Table of mean nearest-neighbour distance, work function and surface energy for films with (110) faces

The table lists the mean nearest-neighbour distance, work function and surface energy of 14 films with (110) faces, as calculated with PBEsol in the unnamed plane-wave code.

```
crystal	crystal structure	film	mean nearest-neighbour distance (Å)	work function (eV)	surface energy (J/m²)
MoB4(110)	Immm	12.6 Å	1.835	5.1	2.3
NdB6(110)	Pm-3m	5.8 Å	1.853	5.0	3.0
IrO2(110)	I4_1/amd	8.2 Å	1.921	6.2	1.7
WO2(110)	P4_2/mnm	3.5 Å	1.959	5.7	1.6
Ti2N(110)	rutile	3.5 Å	1.999	3.8	2.6
TiN(110)	rock salt	7.4 Å	2.011	3.1	3.1
Cu(110)	fcc	8.8 Å	2.459	4.5	1.9
Al2CoRu(110)	P4/mmm	8.2 Å	2.464	4.9	2.5
Zn2NiCu(110)	Pmmm	8.4 Å	2.490	4.8	1.5
ZrTiSi4(110)	F222	8.5 Å	2.535	4.0	2.3
ThSi2(110)	I4_1/amd	4.3 Å	2.619	3.7	1.3
LaInCu2(110)	Heusler	7.2 Å	2.776	3.2	1.1
LaSe(110)	rock salt	17.0 Å	2.973	2.5	1.0
Na3Bi(110)	Fm-3m	8.1 Å	3.165	3.6	0.4
```

Among the crystals listed, the work function is largest for IrO2(110) at 6.2 eV and smallest for LaSe(110) at 2.5 eV. Where the mean nearest-neighbour distance is larger, the work function is usually smaller. An exception is ZrTiSi4(110): its mean nearest-neighbour distance is larger than that of TiN(110) (2.535 Å against 2.011 Å), yet its work function is larger (4.0 eV against 3.1 eV). A further exception is found for Al2CoRu(110) and Ti2N(110): the mean nearest-neighbour distance of Al2CoRu(110) is larger (2.464 Å against 1.999 Å), yet its work function is larger than that of Ti2N(110) (4.9 eV against 3.8 eV).